### Lattice parameter a and density across crystals of space group Pc that contain sulfur

This table covers 10 crystals of space group Pc that contain sulfur. Its columns give the lattice parameter a and density, computed with r2SCAN using VASP.

```
crystal       a (Å)  density (g/cm³)
CdCu2SnSe2S2   6.88              5.3
HfSnS4         6.14              5.6
Ga2Cu2Te3S     7.16              5.7
ZnAg2SiS4      6.43              4.4
HfTiS4         6.00              5.1
Pd2TeSeS2      5.72              5.8
Cu3PS4         6.00              4.1
ZnAg2SiSO3     5.80              5.5
Li2ZnSnS4      6.39              3.2
ZrWS4          6.09              5.8
```

Does the lattice parameter a follow the density? In this table, not in any clear way. Ga2Cu2Te3S and Pd2TeSeS2 almost match in density: 5.7 g/cm³ against 5.8 g/cm³. In lattice parameter a they differ clearly: 7.16 Å against 5.72 Å. Ga2Cu2Te3S has the largest lattice parameter a here, 7.16 Å. Pd2TeSeS2 has the smallest, 5.72 Å. Look at the 3 crystals that contain copper. On average their lattice parameter a is 6.68 Å. For the rest it is 6.08 Å.